Point defects in crystals that contain phosphorus: calculated maximum gap near the Fermi level and change in volume per atom

The table below lists the maximum gap near the Fermi level and change in volume per atom of 6 point defects in crystals that contain phosphorus, calculated with PBE+D3(BJ) in the unnamed code.

| crystal | crystal structure | defect | max. gap near the Fermi level (eV) | change in volume (%) |
|---|---|---|---|---|
| AsPO4 | Pnma | V-doped, cell of 48 atoms | 3.159 | 1.3 |
| ZrPCl | P3m1 | Se-doped, +2.4% biaxial strain in the (0001) plane, cell of 27 atoms | 1.373 | −1.4 |
| Al2PBrCl2 | P2/m | Ti-doped, cell of 24 atoms | 0.845 | 0.3 |
| SnSbPS6 | R3 | Ga-doped, cell of 36 atoms | 0.683 | −2.1 |
| AgBiP2Se6 | R-3 | As-doped, cell of 40 atoms | 0.680 | −0.4 |
| AlB2PN2 | Cm | 8.33% O | 0.436 | −2.9 |

The change in volume per atom ranges from −2.9 % for AlB2PN2 with 8.33% O to 1.3 % for V-doped AsPO4. A crystal with a larger maximum gap near the Fermi level usually also has a larger change in volume per atom, with some exceptions. Se-doped ZrPCl and Ti-doped Al2PBrCl2 run against this tendency. Se-doped ZrPCl has the larger maximum gap near the Fermi level of the two (1.373 eV and 0.845 eV), while its change in volume per atom is smaller (−1.4 % and 0.3 %). With a maximum gap near the Fermi level of 0.683 eV for Ga-doped SnSbPS6 and 0.680 eV for As-doped AgBiP2Se6, the two crystals are almost equal in this respect. Their change in volume per atom, however, is −2.1 % and −0.4 %.